Computed minimum optical phonon frequency, maximum zone-centre phonon frequency without LO shift and elastic constant C33 for crystals that contain indium

Calculations with MACE-MPA-0 in MACE gave the minimum optical phonon frequency, maximum zone-centre phonon frequency without LO shift and elastic constant C33 of 9 crystals that contain indium, which are collected in the table below.

| crystal | min. optical phonon at Γ (cm⁻¹) | max. phonon at Γ, no LO shift (cm⁻¹) | C33 (GPa) |
|---|---|---|---|
| In5SbP4 (I-4) | 62.76 | 315.4 | 82.8 |
| Al2GaIn4Sb7 (R3m) | 21.14 | 282.3 | 83.7 |
| InCu3Au3Sn5 (P3m1) | 28.70 | 208.0 | 110.6 |
| AlInBAs3 (P3m1) | 46.86 | 445.5 | 128.5 |
| AlInAu6 (P4/mmm) | 34.15 | 175.7 | 129.4 |
| InB3P4 (P-4m2) | 74.24 | 524.9 | 174.9 |
| MgHfIn2O6 (P-6m2) | −74.32 | 614.5 | 192.2 |
| InNO4 (P3_121) | 53.18 | 953.6 | 192.9 |
| YAl2InN4 (P3m1) | 51.48 | 729.4 | 216.3 |

Of the crystals in the table, InNO4 had the highest maximum zone-centre phonon frequency without LO shift, at 953.6 cm⁻¹, and AlInAu6 the lowest, at 175.7 cm⁻¹. The maximum zone-centre phonon frequency without LO shift and the elastic constant C33 generally rose together: a higher maximum zone-centre phonon frequency without LO shift mostly went with a higher elastic constant C33. Compared with AlInAu6, In5SbP4 had a higher maximum zone-centre phonon frequency without LO shift, 315.4 cm⁻¹ against 175.7 cm⁻¹, and yet a lower elastic constant C33, 82.8 GPa against 129.4 GPa, contrary to the tendency.

Imaginary phonon frequencies were written as negative values in the table. A structure with one or more of them was taken as not stable in this form.